# Formation energies computed for a set of crystals of three elements

For 13 crystals of three elements, the formation energies were calculated with PBE using VASP, and the results are given below. Unlike the other columns, the mean atomic mass was obtained from the formula alone.

| crystal | structure | mean atomic mass (u) | formation energy (eV/atom) |
|---|---|---|---|
| MgZn2O3 | P2/m | 34 | −1.77 |
| CsAuBr3 | I4/mmm | 114 | −1.00 |
| MoSeO6 | Cmmm | 34 | −0.99 |
| LiTiPt2 | Heusler | 111 | −0.82 |
| Na2PdI6 | I4/mmm | 102 | −0.66 |
| TiMo2Si6 | C222 | 45 | −0.50 |
| Nb4FeP | P4/mcc | 76 | −0.39 |
| MgNi4S8 | R-3m | 40 | −0.37 |
| La3MnNi3 | Cmcm | 93 | −0.22 |
| AlNi12Pt3 | P4/mmm | 82 | −0.15 |
| Co2NiSn6 | P-3m1 | 99 | −0.11 |
| Lu2Mn5Zn12 | R-3m | 74 | −0.10 |
| Mn2Rh3C4 | P6_3/mmc | 52 | 0.43 |

Comparing mean atomic mass with formation energy for these crystals gave no clear tendency in either direction. Averaged over the 3 crystals that contain manganese, the formation energy was 0.04 eV/atom. For the remaining crystals the mean was −0.68 eV/atom. The calculated formation energy was highest for Mn2Rh3C4 (0.43 eV/atom) and lowest for MgZn2O3 (−1.77 eV/atom).